Table of band gaps for crystals that contain hydrogen

The table contains 11 crystals that contain hydrogen together with their band gaps, which were calculated with PBEsol+D3(BJ) in GPAW. All crystals had first been relaxed with PBE+D3(BJ), and these structures were then used for the calculations. Unlike the other columns, the mean atomic mass did not come from the calculations, since it follows from the formula alone.

| crystal | structure | band gap (eV) | mean atomic mass (u) |
|---|---|---|---|
| Au5HI4 | I4/mmm | 0.000 | 149.3 |
| AlH3O3 | P2_1/c | 5.484 | 11.1 |
| H2O | I4_1/amd | 5.235 | 6.0 |
| GaH4NF4 | I4/mcm | 5.093 | 16.4 |
| Au5HBr4 | I4/mmm | 0.000 | 130.5 |
| Rb5PH2 | P4/mmm | 0.443 | 57.5 |
| CdH2O2 | P-3m1 | 1.566 | 29.3 |
| InH4NF4 | I4/mcm | 3.964 | 20.9 |
| CaHBr | P4/nmm | 3.796 | 40.3 |
| LiHO | P4/nmm | 4.256 | 8.0 |
| MgZnH4O4 | C2/m | 2.903 | 15.8 |

I found that a higher mean atomic mass usually went together with a smaller band gap. This did not hold for InH4NF4 and MgZnH4O4. The mean atomic mass of InH4NF4 was higher, 20.9 u against 15.8 u, yet its band gap was larger, 3.964 eV against 2.903 eV.